# Crystals that contain thallium: degree of spin polarisation near the Fermi level and net spin moment per atom

The table lists the degree of spin polarisation near the Fermi level and net spin moment per atom of 7 crystals that contain thallium, calculated with r2SCAN in VASP 6.6.1. The mean atomic mass follows directly from the formula and is not a calculated value.

```
crystal	degree of spin polarisation (%)	net moment per atom (μB)	mean atomic mass (u)
Cr3TlB4 (Pmmm)	40.91	0.8	50.5
VTlAgF6 (F-43m)	100.00	0.1	53.0
Cr2TlBiO6 (Pmm2)	100.00	0.4	61.3
Sc3V3Tl2C2 (P-4m2)	33.79	0.6	72.0
TlFeAg2S4 (I-4)	9.14	0.6	75.5
Tl2MoCl6 (Fm-3m)	100.00	0.2	79.7
La3V3Tl2C2 (P-4m2)	60.92	0.6	100.2
```

The net spin moment per atom ranges from 0.1 μB for VTlAgF6 to 0.8 μB for Cr3TlB4. As a tendency, the net spin moment per atom is smaller where the degree of spin polarisation near the Fermi level is higher. An exception: Cr3TlB4 has a higher degree of spin polarisation near the Fermi level than TlFeAg2S4 (40.91 % against 9.14 %), and still its net spin moment per atom of 0.8 μB is larger than that of TlFeAg2S4, 0.6 μB.

Some of these crystals exist only on paper, and calculations like these do not show which can be made.